### Films with (100) faces: calculated surface energy, electron affinity and band gap

Calculated values of the surface energy, electron affinity and band gap for 12 films with (100) faces are summarized below. The calculations used PBEsol as implemented in Quantum ESPRESSO.

```
crystal           crystal structure    film  surface energy (J/m²)  electron affinity (eV)  band gap (eV)
YSc4N5(100)                    C2/m  13.9 Å                    3.1                     3.6            0.3
BaSrTiSnO6(100)                 I-4   8.5 Å                    1.1                     3.7            2.3
Al2Ga3As2P3(100)               Imm2   3.9 Å                    0.7                     3.8            1.8
Ta2O5(100)                     Pmmn   3.8 Å                    0.6                     3.8            3.0
Al2GaP3(100)                   Imm2   3.9 Å                    0.8                     3.8            2.1
Al2Ga3Sb4As(100)               Imm2   8.6 Å                    0.6                     4.2            0.5
Mg3Zn2HgO6(100)                  C2   4.9 Å                    1.1                     4.3            1.4
In5SbAs4(100)                 I-4m2   6.6 Å                    0.5                     4.5            0.2
AlPO4(100)                      I-4   7.6 Å                    1.1                     4.7            3.7
Ga2AsP(100)                  Pmn2_1   5.9 Å                    0.8                     5.0            0.2
TiO2(100)                      Pbcn   9.1 Å                    1.3                     5.4            2.4
GeO2(100)                  P4_2/mnm   4.4 Å                    1.0                     6.0            2.6
```

Averaged over the 6 crystals that contain oxygen, the band gap is 2.6 eV. For the remaining crystals, the average is 0.8 eV. The data give no clear sign that the band gap depends on the surface energy.